## Computed density and volume per atom of crystals with the hcp structure

The table below lists density and volume per atom for 11 crystals with the hcp structure. All values were calculated with BLYP+D3(BJ) in VASP 6.6.1.

| crystal | density (g/cm³) | volume per atom (Å³) |
|---|---|---|
| Os | 22.03 | 14.3 |
| Re | 20.79 | 14.9 |
| Hf | 13.89 | 21.3 |
| Rh | 12.24 | 14.0 |
| Pd | 11.84 | 14.9 |
| Cu | 9.46 | 11.2 |
| Ni | 9.20 | 10.6 |
| Mn | 8.65 | 10.6 |
| Sb | 7.53 | 26.9 |
| Zr | 6.94 | 21.8 |
| Al | 2.87 | 15.6 |

There is no clear trend between the volume per atom and the density here. Density is the mean atomic mass divided by the volume per atom. With mass in u and volume in Å³, multiply by 1.6605 to get g/cm³.